**Crystals of space group I4mm: computed net spin moments per atom**

The table lists net spin moments per atom for 9 crystals of space group I4mm, calculated at the PBEsol level with VASP. The mean atomic mass is not a calculated result but follows from the formula.

| crystal | mean atomic mass (u) | net moment per atom (μB) |
|---|---|---|
| Ti3CrMoN5 | 36 | 0.212 |
| GdAl3Ag | 69 | 1.407 |
| CoAgRu | 89 | 0.055 |
| EuAl3Pt | 86 | 1.376 |
| GdAl3Cu | 60 | 1.405 |
| GdAl3Au | 87 | 1.401 |
| CaMgCrO4 | 26 | 0.000 |
| EuAl2GaPt | 94 | 1.362 |
| EuGa3Pt | 111 | 1.374 |

The net spin moments per atom span 0.000 μB (CaMgCrO4) to 1.407 μB (GdAl3Ag). The table gives no sign of a systematic relation between net spin moment per atom and mean atomic mass.